**Elastic constant C12, mean nearest-neighbour distance and formation energy of crystals of two elements**

We have now calculated the elastic constant C12, mean nearest-neighbour distance and formation energy for 8 crystals of two elements, using r2SCAN in GPAW 26.7.0, and the results are collected in the table. The mean atomic mass in the table follows from the formula alone, so no calculation was needed for it.

```
crystal               C12 (GPa)  mean nearest-neighbour distance (Å)  formation energy (eV/atom)  mean atomic mass (u)
Cs3Sr (Cu3Au type)          2.7                                 5.17                      0.1364                   122
LaZn (CsCl type)           38.0                                 3.25                     -0.3333                   102
ZnTe (P6_422)              29.9                                 2.68                     -0.4099                    96
Zn3Sn (Cu3Au type)         49.0                                 2.92                      0.1976                    79
Al2Ru (antifluorite)      105.3                                 2.53                     -0.3620                    52
SrSi2 (P4_132)             49.3                                 2.69                     -0.4253                    48
CoSi (P2_13)              163.0                                 2.30                     -0.4775                    44
LiAl (Fd-3m)               34.7                                 2.75                     -0.1920                    17
```

At the top end of the elastic constant C12 column is CoSi (163.0 GPa), and at the bottom end is Cs3Sr (2.7 GPa). On the whole, the mean nearest-neighbour distance goes down as the elastic constant C12 goes up, although some crystals may not fit the trend. The trend does not hold for Zn3Sn compared with ZnTe. With 49.0 GPa against 29.9 GPa, Zn3Sn has the higher elastic constant C12, but its mean nearest-neighbour distance of 2.92 Å is larger than that of ZnTe, which is 2.68 Å.